Here we have 10 crystals of space group Amm2, and for each one the table lists the volume per atom and density of states near the Fermi level, which we calculated with r2SCAN in VASP.

| crystal | volume per atom (Å³) | DOS within 0.2 eV of the Fermi level (states/eV per atom) |
|---|---|---|
| TaNb4C5 | 11.59 | 0.797 |
| TiAl4Mo | 15.27 | 0.575 |
| TiAl4W | 15.26 | 0.571 |
| HfTi3N2 | 13.08 | 0.447 |
| TiIrSi4 | 13.89 | 0.425 |
| ScSn2BiO6 | 14.91 | 0.412 |
| TaCr2WP4 | 13.70 | 0.384 |
| Ni2PtSi3Ge3 | 14.97 | 0.379 |
| Mg6CuSb | 21.17 | 0.267 |
| LiAg3Pd2H4 | 11.21 | 0.111 |

If you try to match density of states near the Fermi level against volume per atom, nothing systematic comes out here. Among these crystals, TaNb4C5 has the highest density of states near the Fermi level, 0.797 states/eV per atom, while LiAg3Pd2H4 has the lowest, 0.111 states/eV per atom.